Density, lattice parameter a and formation energy in crystals of space group I4/mmm that contain arsenic

I ran PBE calculations in SIESTA 5.4.2 on 9 crystals of space group I4/mmm that contain arsenic to get their density, lattice parameter a and formation energy. The table gives the results. I did not calculate the mean atomic mass. It comes from the chemical formula alone.

| crystal | density (g/cm³) | a (Å) | formation energy (eV/atom) | mean atomic mass (u) |
|---|---|---|---|---|
| Sr2Ca2AsPBr2 | 3.7 | 6.21 | -1.6101 | 65 |
| Li3AsO4 | 3.7 | 4.08 | -1.6064 | 20 |
| YSc2InAs4 | 5.4 | 5.67 | -1.0090 | 74 |
| SrPd2As2 | 7.2 | 4.47 | -0.7952 | 90 |
| CaPd2As2 | 6.8 | 4.38 | -0.7221 | 81 |
| CsRb4Ca2As3 | 3.4 | 5.47 | -0.6653 | 78 |
| SrNi2As2 | 6.3 | 4.17 | -0.6584 | 71 |
| SrFe2As2 | 6.3 | 3.99 | -0.4661 | 70 |
| AgAs2 | 6.5 | 4.04 | 0.2587 | 86 |

On the whole, the formation energy is lower where the lattice parameter a is larger. CsRb4Ca2As3 does not fit this: its lattice parameter a is larger than that of Li3AsO4 (5.47 Å against 4.08 Å), yet its formation energy is higher (-0.6653 eV/atom against -1.6064 eV/atom). The lattice parameter a hardly differs between Li3AsO4 (4.08 Å) and AgAs2 (4.04 Å), while the formation energy does, -1.6064 eV/atom against 0.2587 eV/atom.

PBE usually gives volumes slightly larger than measured, and so densities slightly too low.